The volume per atom and density of crystals that contain silicon

For this exercise, the volume per atom and density of 9 crystals that contain silicon were calculated with PET-OMat-S, using UPET, and collected in the table below. Only the mean atomic mass was independent of the calculations, being fixed by the formula of each crystal.

```
crystal             volume per atom (Å³)  density (g/cm³)  mean atomic mass (u)
ZrNi6Si6 (P6/mmm)                 12.317             6.35                  47.1
TiSiN2O (P2_1)                    14.197             2.81                  24.0
Fe2CoSi (P4/mmm)                  11.183             7.38                  49.7
TiCoPt2Si4 (Pm)                   14.632             8.64                  76.2
Hf2TiSiO8 (Pm)                    11.015             7.05                  46.7
NiIr2Si6 (Immm)                   14.837             7.61                  68.0
Si7Ge4PbC4 (P3m1)                 15.887             4.85                  46.4
CoNi3Si2Ge2 (P4mm)                12.328             7.35                  54.6
Mn4Si3Ge (R3)                     12.030             6.50                  47.1
```

Comparing the columns for mean atomic mass and volume per atom revealed no clear tendency in either direction. In this set, the volume per atom ranged from 11.015 Å³ for Hf2TiSiO8 to 15.887 Å³ for Si7Ge4PbC4. The crystals Hf2TiSiO8 and Si7Ge4PbC4 had nearly the same mean atomic mass, 46.7 u and 46.4 u, but clearly different volumes per atom, 11.015 Å³ and 15.887 Å³.